# Point defects in crystals that contain phosphorus compared by outward shift of the neighbours and maximum shift of a host atom

This table covers 18 point defects in crystals that contain phosphorus. Its columns hold the outward shift of the neighbours and maximum shift of a host atom, which we obtain from PBE calculations in VASP.

| crystal | crystal structure | defect | mean outward shift of neighbours (Å) | max. shift of a host atom (Å) |
|---|---|---|---|---|
| AlGaPN | Pmm2 | P-on-N antisite, −0.5% biaxial strain in the (001) plane, cell of 32 atoms | 0.32 | 0.38 |
| Ga2In2As3P | Pmm2 | In-on-P antisite, cell of 32 atoms | 0.20 | 0.26 |
| InP | wurtzite | In-on-P antisite, cell of 36 atoms | 0.18 | 0.22 |
| AlIn2P3 | P3m1 | Al vacancy, cell of 23 atoms | 0.10 | 0.34 |
| Al2GaAs2P | P3m1 | Al-on-As antisite (next to 3 Al and 1 Ga), +1.5% biaxial strain in the (0001) plane, cell of 24 atoms | 0.08 | 0.11 |
| ScP | rock salt | P vacancy, cell of 31 atoms | 0.08 | 0.08 |
| LaY3P4 | I4/mmm | La-on-Y antisite (site 1 of 2), cell of 32 atoms | 0.06 | 0.07 |
| LiHgP | R3m | Hg vacancy, +3% biaxial strain in the (111) plane, cell of 23 atoms | 0.03 | 0.31 |
| Si2AsP | – | As-on-P antisite (site 1 of 3), sheet, cell of 36 atoms | 0.02 | 0.05 |
| Al4AsP3 | P-4m2 | P-on-Al antisite (next to 4 P), +1.5% biaxial strain in the (001) plane, cell of 32 atoms | 0.01 | 0.04 |
| CaCo2P2 | I4/mmm | Co-on-P antisite, cell of 25 atoms | 0.01 | 0.10 |
| AlGa2P3 | P3m1 | Al-on-Ga antisite (site 1 of 2), cell of 54 atoms | 0.00 | 0.01 |
| Ga6Sb2As3P | Cm | Ga-on-As antisite (site 3 of 3), cell of 24 atoms | -0.03 | 0.12 |
| Ga2SbP | R3m | Ga-on-Sb antisite (site 1 of 2), cell of 32 atoms | -0.15 | 0.16 |
| Al2InBP4 | P3m1 | Al vacancy (site 1 of 2), cell of 31 atoms | -0.19 | 0.30 |
| Cd2P2O7 | C2/m | O vacancy (site 1 of 3), cell of 32 atoms | -0.19 | 0.19 |
| In5SbP4 | R3m | P vacancy (site 1 of 4), cell of 29 atoms | -0.25 | 0.38 |
| InBSbP | R3m | B vacancy, cell of 27 atoms | -0.74 | 0.74 |

Knowing the maximum shift of a host atom of a crystal in this table tells us little about its outward shift of the neighbours. The 6 crystals that contain indium have a mean maximum shift of a host atom of 0.37 Å, while the others average 0.14 Å. We find the largest maximum shift of a host atom for the B vacancy in InBSbP, at 0.74 Å, and the smallest maximum shift of a host atom for the Al-on-Ga antisite in AlGa2P3, at 0.01 Å.